Change in volume per atom and substitution energy for a set of point defects in crystals that contain niobium

I calculated change in volume per atom and substitution energy for 8 point defects in crystals that contain niobium with PBE, using Quantum ESPRESSO 7.5. The results are collected in the table below.

| crystal | crystal structure | defect | change in volume (%) | substitution energy (eV) |
|---|---|---|---|---|
| ZrHf3Nb2N6 | P3m1 | P-doped, cell of 36 atoms | 2.96 | 2.62 |
| NbFeO4 | Cmmm | F-doped, cell of 36 atoms | 1.24 | -1.04 |
| NbNiSi | half-Heusler | Hf-doped, cell of 24 atoms | 0.68 | -1.31 |
| NbN | NiAs type | Zr-doped, cell of 36 atoms | 0.63 | -1.04 |
| NbP | Imm2 | Si-doped, −3% biaxial strain in the (100) plane, cell of 36 atoms | 0.30 | 1.60 |
| Nb3Ge | Pm-3n | Al-doped, cell of 32 atoms | 0.22 | 0.39 |
| TaNbC2 | P-6m2 | O-doped, cell of 32 atoms | 0.06 | -2.42 |
| Nb6AsP5 | Cm | Ti-doped, cell of 36 atoms | -0.19 | -0.19 |

The highest substitution energy in the table belongs to P-doped ZrHf3Nb2N6 (2.62 eV), the lowest to O-doped TaNbC2 (-2.42 eV). In this table, knowing the change in volume per atom of a crystal tells me little about its substitution energy.